## Minimum direct gaps for a set of crystals of three elements

Collected here are the minimum direct gaps of 11 crystals of three elements, as obtained from mTASK calculations in VASP. Structural relaxation had already been done with HSE06, and the calculations use those structures. As for the mean atomic mass, it follows from the formula rather than from the calculations.

```
crystal	structure	minimum direct gap (eV)	mean atomic mass (u)
Mg2PN3	Cmc2_1	6.5	20.3
ScAl3N4	P-43m	5.2	22.7
ScB3N4	P-43m	4.8	16.7
GaBN2	P3m1	4.5	27.1
ScGa3N4	P-43m	3.5	38.8
Nb6PbO16	Amm2	3.4	44.4
Ag2SO3	P2_1/c	3.4	49.3
ZnSnO3	R-3	3.3	46.4
AlAgSe2	I-42d	3.0	73.2
Cu2SiS3	Cmc2_1	2.4	41.9
W3MoO12	I4mm	1.1	52.5
```

On the whole, a higher mean atomic mass goes with a smaller minimum direct gap in this table. Ag2SO3 and Cu2SiS3 run against this tendency: the mean atomic mass of Ag2SO3 is higher (49.3 u against 41.9 u), yet its minimum direct gap is larger (3.4 eV against 2.4 eV). No single direction holds for the minimum direct gap along ScB3N4 4.8 eV, ScAl3N4 5.2 eV, ScGa3N4 3.5 eV, although only one element changes down its group. Of all the entries, Mg2PN3 reaches the largest minimum direct gap and W3MoO12 the smallest minimum direct gap, at 6.5 eV and 1.1 eV respectively. Averaged over the 5 crystals that contain nitrogen, the minimum direct gap is 4.9 eV. For the remaining crystals the mean is 2.8 eV.